# Calculated volume per atom and maximum atomic spin moment of crystals that contain cobalt

For each of 9 crystals that contain cobalt, the table shows the volume per atom and maximum atomic spin moment. These figures were computed with PBE, using the unnamed code. Calculated volumes from PBE are usually somewhat larger than measured, so the densities are somewhat too low. Calculations of this kind do not show whether all of these crystals can be made. Some of them exist only on paper.

| crystal | structure | volume per atom (Å³) | max. spin moment of an atom (μB) |
|---|---|---|---|
| AlCo8Mo3 | R3m | 12.05 | 1.0 |
| CoRuSiGe | P2_1 | 13.03 | 0.8 |
| V2CoNiGe2 | P-4m2 | 14.23 | 0.4 |
| Co2NiRh | Pmm2 | 11.90 | 1.9 |
| GaCoAgO3 | Pmn2_1 | 12.01 | 2.4 |
| CoNi2Cu4Pt | P4/mmm | 12.10 | 1.8 |
| TiNbAl2Co4 | R-3m | 12.85 | 0.9 |
| Co2SnO4 | Imma | 11.87 | 2.5 |
| Co4NiCu3 | P2 | 11.30 | 1.7 |

There is a broad trend in the table. A larger volume per atom tends to go with a smaller maximum atomic spin moment, though not in every case. Compare GaCoAgO3 with Co4NiCu3. With 12.01 Å³ against 11.30 Å³, GaCoAgO3 has the larger volume per atom. Its maximum atomic spin moment, however, is larger, at 2.4 μB against 1.7 μB. At one end of the maximum atomic spin moment column stands Co2SnO4 with 2.5 μB. At the other end stands V2CoNiGe2 with 0.4 μB.